## On the maximum atomic spin moment and maximum gap near the Fermi level of point defects in crystals that contain sulfur

Each of the 15 point defects in crystals that contain sulfur in the table has been treated with rev-vdW-DF2 in VASP, and the maximum atomic spin moment and maximum gap near the Fermi level given there are the results of these calculations.

| crystal | crystal structure | defect | max. spin moment of an atom (μB) | max. gap near the Fermi level (eV) |
|---|---|---|---|---|
| Hf3TiS8 | P2/m | S vacancy (site 1 of 3), cell of 23 atoms | 0.002 | 1.101 |
| BiSI | Pnma | Se-doped, cell of 24 atoms | 0.400 | 1.266 |
| SiSn2S4 | P2_1/c | Au-doped, cell of 28 atoms | 0.247 | 1.036 |
| W2Mo2Se7S | P3m1 | Fe-doped, cell of 36 atoms | 1.322 | 0.267 |
| WMoSe2S2 | P-6m2 | W-on-Se antisite, cell of 24 atoms | 1.119 | 0.356 |
| WMoSe3S | P3m1 | W-on-Se antisite (site 2 of 3), cell of 24 atoms | 1.130 | 0.214 |
| WMoTe3S | P3m1 | Mo-on-S antisite, cell of 24 atoms | 0.027 | 0.235 |
| SnSeS | P3m1 | 11.1% As | 0.165 | 0.297 |
| Ga2SeS | R3m | Se-on-Ga antisite (next to 1 Ga and 3 Se), cell of 28 atoms | 0.231 | 0.560 |
| BPS4 | I222 | P vacancy, +2.4% biaxial strain in the (001) plane, cell of 35 atoms | 0.147 | 0.979 |
| MnPS3 | C2/m | Cd-doped, cell of 30 atoms | 4.181 | 0.939 |
| Ge4Se3S | Pm | 6.25% Al | 0.133 | 0.371 |
| MnC2S2N2 | P-1 | N-on-C antisite, cell of 28 atoms | 4.210 | 0.486 |
| MnBi2Te2S2 | R3m | 12.5% Sn | 4.142 | 0.252 |
| WMoS4 | P-6m2 | W-on-S antisite (next to 3 Mo), cell of 24 atoms | 1.313 | 0.262 |

No clear relation between maximum gap near the Fermi level and maximum atomic spin moment emerges from this table. At the upper end of the maximum atomic spin moment values stands the N-on-C antisite in MnC2S2N2 with 4.210 μB. The lower end is held by the S vacancy in Hf3TiS8, with 0.002 μB.